This table gives the mean nearest-neighbour distance and transverse speed of sound for 9 crystals that contain sulfur. The values come from calculations with MACE-MPA-0+D3(BJ), done in MACE.

```
crystal            mean nearest-neighbour distance (Å)  transverse speed of sound (km/s)
Bi4Se3SCl4 (Pm)                                 2.8163                             1.288
Mg2Pb3SeS4 (R3m)                                2.7893                             2.137
Ca6Si2SO (C2/m)                                 2.5189                             3.180
Lu4S5O (Cm)                                     2.4667                             1.990
Zn3Cd5S8 (Cm)                                   2.4085                             2.027
Mg2Zn3HgS6 (P3m1)                               2.3724                             2.312
CuAgS (Cmcm)                                    2.3142                             1.258
LiNbSO (C2/m)                                   2.1803                             3.449
ZnAg2SiSO3 (Pc)                                 1.9365                             1.756
```

The data give no clear trend between the transverse speed of sound and the mean nearest-neighbour distance. At the top of the range in mean nearest-neighbour distance stands Bi4Se3SCl4, with 2.8163 Å. At the bottom stands ZnAg2SiSO3, with 1.9365 Å.